The values in this table come from GLLB-SC calculations in GPAW and cover the effective electron mass and effective hole mass of 14 crystals of space group Cm. The crystal structures come from a prior relaxation with PBEsol. We take the mean atomic mass from the formula, not from the calculations.

```
crystal      electron mass (mₑ)  mean atomic mass (u)  hole mass (mₑ)
Hg3PbTe2Se2                0.16                152.76             0.8
Cd3PbTe2Se2                0.26                119.70             0.6
Zn3PbTe2Se2                0.21                102.06             0.6
ZrGePb2N4                  0.58                 79.29             1.0
Zn3Cd3SeS5                 0.17                 64.39             0.4
Mg2TeSe                    0.26                 63.80             0.7
TiSn3Se2S6                 0.46                 62.86             0.7
Zn3CdSeS3                  0.18                 60.46             0.4
Ga3InP4                    0.16                 55.99             0.2
Al3Ga5N8                   0.24                 33.85             0.6
Al2GaN3                    0.29                 27.62             0.8
Si5SnC6                    0.31                 27.60             0.6
Al3BN4                     0.42                 18.47             0.8
AlBN2                      0.76                 16.45             0.8
```

In general, the effective electron mass rises with the effective hole mass, although not in every case. The tendency does not hold between Hg3PbTe2Se2 and Cd3PbTe2Se2: the effective hole mass is 0.8 mₑ for Hg3PbTe2Se2 and 0.6 mₑ for Cd3PbTe2Se2, but the effective electron mass is 0.16 mₑ for Hg3PbTe2Se2 and 0.26 mₑ for Cd3PbTe2Se2, so Hg3PbTe2Se2 has the smaller effective electron mass. For the 5 crystals that contain nitrogen, the mean effective electron mass comes to 0.46 mₑ. The remaining crystals average 0.24 mₑ.